The table below lists 8 films that contain zirconium. For each crystal it gives the band gap, electron affinity and ionisation energy. All values were calculated with HSE06 in VASP. The crystal structures were relaxed before these calculations. This was done with another method, PBEsol.

```
crystal           crystal structure                     film  band gap (eV)  electron affinity (eV)  ionisation energy (eV)
ZrO2(100)                  P4_2/nmc                    3.6 Å            5.1                    1.99                   7.126
ZrTiO4(001)                    P2/c                   10.2 Å            3.9                    3.22                   7.098
Zr5Ti5S2O18(100)                  –   10 Å, S at the surface            3.8                    4.25                   8.063
ZrHfSe4(100)                  I-4m2                    5.3 Å            1.6                    4.77                   6.370
ZrHfS4(010)                  P2_1/m                    5.6 Å            1.5                    3.97                   5.499
ZrSe2(100)                   P2_1/c                    6.4 Å            0.5                    4.91                   5.375
ZrPtSn2Te8(110)                   –  11 Å, Zr at the surface            0.4                    4.73                   5.157
ZrGeTe(100)                  P4/nmm                   11.6 Å            0.2                    4.08                   4.252
```

Let us start with the ionisation energy. Zr5Ti5S2O18(100) has the highest ionisation energy in the table, at 8.063 eV. ZrGeTe(100) has the lowest, at 4.252 eV. The band gap and the ionisation energy tend to move together. Where the band gap is larger, the ionisation energy is usually higher too. A few crystals may not follow this. Be careful with this trend. For ZrO2(100), the band gap is 5.1 eV and the ionisation energy is 7.126 eV. For Zr5Ti5S2O18(100), the band gap is 3.8 eV and the ionisation energy is 8.063 eV. Here the larger band gap comes with an ionisation energy that is lower.